### Crystals of three elements: longitudinal speed of sound, shear modulus and mean nearest-neighbour distance

We calculated longitudinal speed of sound, shear modulus and mean nearest-neighbour distance for 7 crystals of three elements with PBE, using CP2K. The table gives the results.

```
crystal         structure  longitudinal speed of sound (km/s)  shear modulus (GPa)  mean nearest-neighbour distance (Å)
SrAs2O6             P-31m                                6.19                   56                                1.960
SrTaO3   cubic perovskite                                6.12                   86                                2.191
TiNiSb       half-Heusler                                5.30                   56                                2.586
NbTeF2             P4/mmm                                5.25                   34                                2.227
LaMoGe3          P6_3/mmc                                5.08                   65                                2.726
In2BAs3              P3m1                                4.15                   25                                2.394
LiIn2Rh           Heusler                                4.06                   34                                2.839
```

The mean nearest-neighbour distance is largest for LiIn2Rh, at 2.839 Å, and smallest for SrAs2O6, at 1.960 Å. In most cases, the mean nearest-neighbour distance decreases as the longitudinal speed of sound increases. TiNiSb departs from this. Its longitudinal speed of sound is higher than that of NbTeF2 (5.30 km/s against 5.25 km/s), yet its mean nearest-neighbour distance is larger (2.586 Å against 2.227 Å).